**Gap between filled and empty levels and defect formation energy calculated for tellurium vacancies in crystals that contain tellurium**

Using GPAW, the gap between filled and empty levels and defect formation energy were calculated at the PBE level for 7 tellurium vacancies in crystals that contain tellurium, and the values are summarised in the following table.

```json
[
  {"crystal": "Zn4TeSe3", "crystal structure": "P-43m", "defect": "Te vacancy, cell of 31 atoms", "gap between filled and empty levels (eV)": 1.28, "defect formation energy (eV)": 2.942},
  {"crystal": "CdTe", "crystal structure": "wurtzite", "defect": "Te vacancy, cell of 35 atoms", "gap between filled and empty levels (eV)": 0.99, "defect formation energy (eV)": 1.849},
  {"crystal": "Pt2TeSe3", "crystal structure": "–", "defect": "Te vacancy, sheet, cell of 23 atoms", "gap between filled and empty levels (eV)": 0.22, "defect formation energy (eV)": 1.657},
  {"crystal": "GeBi2Te4", "crystal structure": "–", "defect": "Te vacancy (next to 3 Bi and 3 Ge), sheet, cell of 27 atoms", "gap between filled and empty levels (eV)": 0.15, "defect formation energy (eV)": 1.625},
  {"crystal": "BiSbTe2Se", "crystal structure": "–", "defect": "Te vacancy (next to 2 Bi and 1 Sb), sheet, cell of 19 atoms", "gap between filled and empty levels (eV)": 0.46, "defect formation energy (eV)": 1.333},
  {"crystal": "InBi2SbTe6", "crystal structure": "–", "defect": "Te vacancy (site 6 of 6), sheet, cell of 19 atoms", "gap between filled and empty levels (eV)": 0.00, "defect formation energy (eV)": 1.042},
  {"crystal": "Te", "crystal structure": "P3_121", "defect": "Te vacancy, cell of 26 atoms", "gap between filled and empty levels (eV)": 0.00, "defect formation energy (eV)": 0.739}
]
```

A higher defect formation energy is, on the whole, accompanied by a larger gap between filled and empty levels. This tendency is not without exceptions. The Te vacancy in Pt2TeSe3 has a higher defect formation energy than the Te vacancy in BiSbTe2Se (1.657 eV against 1.333 eV), yet its gap between filled and empty levels is smaller (0.22 eV against 0.46 eV). Of the crystals in the table, 3 contain selenium. Their mean defect formation energy is 1.977 eV, whereas the remaining crystals average 1.314 eV.

All defects are treated in the neutral charge state, with the elemental phases as the reservoirs for added or removed atoms.